VASP calculations at the AM05+SOC level supplied the band gap, density and mean nearest-neighbour distance of the 6 crystals that contain oxygen collected here. Mean atomic masses are fixed by the formula alone and are not outputs of the calculations.

| crystal | structure | band gap (eV) | density (g/cm³) | mean atomic mass (u) | mean nearest-neighbour distance (Å) |
|---|---|---|---|---|---|
| HfO2 | fluorite | 3.778 | 11.1 | 70 | 2.1737 |
| SnO2 | rutile | 0.928 | 6.8 | 50 | 2.0719 |
| SnO2 | fluorite | 0.200 | 7.6 | 50 | 2.1988 |
| TeO3 | R-3c | 1.319 | 6.2 | 44 | 1.9337 |
| ZrO2 | fluorite | 3.321 | 6.3 | 41 | 2.1942 |
| TiO2 | fluorite | 1.012 | 4.8 | 27 | 2.0730 |

Set against each other, the band gaps and mean nearest-neighbour distances of these crystals scatter without a clear pattern.